Listed here are 11 crystals of space group P31m together with their lattice parameter c and formation energy, which were obtained from LDA calculations in GPAW 26.7.0.

```
crystal         c (Å)  formation energy (eV/atom)
Al6AsN5        5.1691                     -1.3311
Al5GaAs2N4     5.5002                     -0.8314
Al6As5N        6.2413                     -0.5771
B6AsP2N3       4.8734                     -0.2802
Al5GaP2N4      5.4423                     -0.9523
Hf3Ti2SiC6     4.4857                     -0.3639
SiGe5C6        5.2308                      0.2832
Si5GeC6        5.0668                     -0.1461
CdHg3Pb2Se3S3  6.8472                     -0.3087
Cd2Hg3PbSe3S3  6.8032                     -0.3774
GeSn5C6        5.6764                      0.7127
```

Comparing the formation energy with the lattice parameter c across the table reveals no systematic trend. Averaged over the 3 entries that contain germanium, the formation energy is 0.2833 eV/atom, whereas the remaining crystals average -0.6278 eV/atom. At the upper end of the range of formation energy lies GeSn5C6 with 0.7127 eV/atom, and at the lower end Al6AsN5 with -1.3311 eV/atom.